# Crystals that contain iron and their density of states near the Fermi level and net spin moment per atom

What we had here were 9 crystals that contain iron, and for each of them we calculated the density of states near the Fermi level and net spin moment per atom with optB88-vdW, using SIESTA 5.4.2. The structures we used had already been relaxed with PBEsol, a different method from the one used here.

```json
[
  {"crystal": "Fe2CoPd", "structure": "Cmcm", "DOS within 0.2 eV of the Fermi level (states/eV per atom)": 0.7, "net moment per atom (μB)": 1.84},
  {"crystal": "TiFe3N", "structure": "Pm-3m", "DOS within 0.2 eV of the Fermi level (states/eV per atom)": 0.7, "net moment per atom (μB)": 0.32},
  {"crystal": "Mn3FeTe4", "structure": "P-3m1", "DOS within 0.2 eV of the Fermi level (states/eV per atom)": 0.8, "net moment per atom (μB)": 1.53},
  {"crystal": "Fe5Cu4Pt", "structure": "P4/mmm", "DOS within 0.2 eV of the Fermi level (states/eV per atom)": 0.8, "net moment per atom (μB)": 1.34},
  {"crystal": "FeB", "structure": "Pnma", "DOS within 0.2 eV of the Fermi level (states/eV per atom)": 0.8, "net moment per atom (μB)": 0.56},
  {"crystal": "MnFeCo3Pd3", "structure": "Amm2", "DOS within 0.2 eV of the Fermi level (states/eV per atom)": 1.0, "net moment per atom (μB)": 1.53},
  {"crystal": "FeCo4", "structure": "C2/m", "DOS within 0.2 eV of the Fermi level (states/eV per atom)": 1.0, "net moment per atom (μB)": 1.76},
  {"crystal": "FeNiPt2", "structure": "Pmmm", "DOS within 0.2 eV of the Fermi level (states/eV per atom)": 1.1, "net moment per atom (μB)": 1.02},
  {"crystal": "Fe3ReN", "structure": "Pm-3m", "DOS within 0.2 eV of the Fermi level (states/eV per atom)": 1.3, "net moment per atom (μB)": 0.94}
]
```

Looking down the net spin moment per atom column, Fe2CoPd came out on top with 1.84 μB, while TiFe3N was at the other end with 0.32 μB. We looked for a link between net spin moment per atom and density of states near the Fermi level and, for these crystals, did not find a clear one. We grouped together the 3 crystals that contain cobalt. Their net spin moment per atom averaged 1.71 μB, while the other crystals averaged 0.95 μB.